Table of computed mean nearest-neighbour distance and formation energy for crystals of space group Cm that contain iodine

Listed below are 10 crystals of space group Cm that contain iodine together with their mean nearest-neighbour distance and formation energy. These quantities were computed with PBE, and the calculations were run in GPAW. The mean atomic mass given in the table is not a result of the calculations. It follows directly from the chemical formula.

| crystal | mean nearest-neighbour distance (Å) | formation energy (eV/atom) | mean atomic mass (u) |
|---|---|---|---|
| CuAu2TeS3I | 2.3912 | -0.009 | 101 |
| In4Se2SI | 2.7820 | -0.342 | 97 |
| Cs2Cu2I3Cl3 | 2.6737 | -0.957 | 88 |
| Cs2Fe2I3Cl3 | 2.8399 | -1.067 | 86 |
| CuAg2TeS3I | 2.4497 | -0.113 | 79 |
| Ga4Se2SI | 2.5741 | -0.342 | 74 |
| MnZnPI | 2.4270 | -0.152 | 70 |
| Mn2PI | 2.4556 | -0.199 | 67 |
| K4P3I3 | 2.9624 | -0.815 | 63 |
| Li2CuTeS3I | 2.4248 | -0.589 | 54 |

The formation energy ranges from -1.067 eV/atom for Cs2Fe2I3Cl3 to -0.009 eV/atom for CuAu2TeS3I. The table shows a tendency for the formation energy to decrease as the mean nearest-neighbour distance increases, such that crystals with a larger mean nearest-neighbour distance mostly have a lower formation energy. Mn2PI and Li2CuTeS3I do not follow the tendency. The mean nearest-neighbour distance is 2.4556 Å for Mn2PI and 2.4248 Å for Li2CuTeS3I, so larger for Mn2PI, while the formation energy of Mn2PI (-0.199 eV/atom) is higher than that of Li2CuTeS3I (-0.589 eV/atom). With mean nearest-neighbour distances of 2.4270 Å and 2.4248 Å, MnZnPI and Li2CuTeS3I are nearly alike in this respect. Their formation energies, however, are -0.152 eV/atom and -0.589 eV/atom respectively. Taken as a group, the 5 crystals that contain sulfur reach a mean formation energy of -0.279 eV/atom. The mean for the rest of the table is -0.638 eV/atom.